The formation energy and band gap of the 8 crystals that contain antimony in the following table are calculated values, obtained with LDA as implemented in GPAW. Unlike the other columns, the mean atomic mass is derived from the formula rather than calculated.

| crystal | structure | formation energy (eV/atom) | band gap (eV) | mean atomic mass (u) |
|---|---|---|---|---|
| Ba2SbPO6 | Fm-3m | -2.4722 | 1.96 | 52 |
| ScNbCo2Sb2 | R3m | -0.7431 | 0.96 | 83 |
| CsHgSbS3 | Cmc2_1 | -0.6337 | 1.17 | 92 |
| GaInSbAs | P3m1 | -0.1694 | 0.00 | 95 |
| SbAsTe2S | R3m | -0.1494 | 0.29 | 97 |
| AlGa2In3Sb6 | Pm | -0.1046 | 0.00 | 103 |
| Ga3In2AuSb6 | P3m1 | -0.0445 | 0.00 | 114 |
| Ba2AgAuSb2 | P-6m2 | -0.8769 | 0.00 | 137 |

The band gap and the mean atomic mass tend to move in opposite directions: where the band gap is larger, the mean atomic mass is mostly lower. The tendency does not hold for every pair. CsHgSbS3 has the larger band gap (1.17 eV against 0.96 eV for ScNbCo2Sb2), yet its mean atomic mass of 92 u is higher than that of ScNbCo2Sb2, at 83 u. Among the 3 crystals that contain indium, the band gap averages 0.00 eV, whereas the others give a mean of 0.88 eV.